### Tin-doped crystals, with density of states near the Fermi level and substitution energy

Given below are density of states near the Fermi level and substitution energy of 15 tin-doped crystals, as calculated with PBEsol using GPAW.

```
crystal    crystal structure                      defect  DOS within 0.4 eV of the Fermi level (states/eV per atom)  substitution energy (eV)
Ca2Mg3In                R-3m  Sn-doped, cell of 24 atoms                                                      0.580                    -1.000
Cu2Sb                 P4/nmm  Sn-doped, cell of 24 atoms                                                      0.290                    -0.072
TiNbAl10                P312  Sn-doped, cell of 36 atoms                                                      0.576                     0.391
Ti2CuS4               spinel  Sn-doped, cell of 28 atoms                                                      0.398                     2.774
KTiPBr2                P-6m2  Sn-doped, cell of 35 atoms                                                      0.201                     0.627
Y2AsBr3               P4/mmm  Sn-doped, cell of 24 atoms                                                      0.191                     1.097
Li3Zn                  Fm-3m  Sn-doped, cell of 32 atoms                                                      0.406                    -1.447
YAl3                P6_3/mmc  Sn-doped, cell of 24 atoms                                                      0.296                    -0.002
Al10WMo                 P312  Sn-doped, cell of 36 atoms                                                      0.201                     1.051
Hf3Ge2                P4/mbm  Sn-doped, cell of 30 atoms                                                      0.631                     1.148
PtGe                    Pnma  Sn-doped, cell of 32 atoms                                                      0.272                     0.121
LiGa2Pt              Heusler  Sn-doped, cell of 32 atoms                                                      0.234                     0.565
TaAl5CuMo             P4/mmm  Sn-doped, cell of 32 atoms                                                      0.313                     0.378
LiGa2Ir              Heusler  Sn-doped, cell of 32 atoms                                                      0.411                     0.579
MoC                NiAs type  Sn-doped, cell of 36 atoms                                                      0.357                     4.353
```

Sn-doped Hf3Ge2 has the highest density of states near the Fermi level in the table, at 0.631 states/eV per atom. Sn-doped Y2AsBr3 has the lowest, at 0.191 states/eV per atom. The substitution energy and the density of states near the Fermi level appear unrelated here. Neutral defects are considered. Energies are given for atoms exchanged with the pure elements.